### Minimum direct gap and density for crystals of three elements

The data set covers 10 crystals of three elements. Their minimum direct gap and density are computed values, from LDA calculations run in VASP. Please note that the mean atomic mass is fixed by the formula alone and is not one of the calculated quantities. Volumes from LDA tend to be slightly too small, which makes the densities slightly too high.

| crystal | structure | mean atomic mass (u) | minimum direct gap (eV) | density (g/cm³) |
|---|---|---|---|---|
| InSbSe3 | R3m | 94.7 | 0.526 | 6.34 |
| B2AsP | Pm | 31.9 | 1.206 | 4.28 |
| Si3GeC2 | Cmc2_1 | 30.2 | 1.360 | 3.85 |
| Mg2IBr3 | P-6m2 | 69.2 | 1.503 | 3.69 |
| Ge5SnN8 | R-3m | 42.4 | 1.520 | 6.84 |
| Tl2ICl | R-3m | 142.8 | 1.539 | 7.03 |
| TaO2F | P4_2/mmc | 58.0 | 2.421 | 6.52 |
| AlGa2N3 | I-4m2 | 34.7 | 2.638 | 5.34 |
| BeSiN2 | I-42d | 16.3 | 3.465 | 3.30 |
| MgAl2O4 | spinel | 20.3 | 5.497 | 3.64 |

As a rule, though not without exception, a higher mean atomic mass is accompanied by a higher density in this set. Mg2IBr3 and AlGa2N3 go against this tendency. The mean atomic mass of Mg2IBr3 is higher (69.2 u compared with 34.7 u), but its density, at 3.69 g/cm³, is lower than the 5.34 g/cm³ of AlGa2N3.

The volume per atom of Mg2IBr3 is 31.183 Å³, compared with 10.807 Å³ for AlGa2N3. That difference outweighs the heavier atoms of Mg2IBr3, which is why Mg2IBr3 ends up the less dense of the two. Tl2ICl has the highest density of all entries, at 7.03 g/cm³. At the other end is BeSiN2, with 3.30 g/cm³.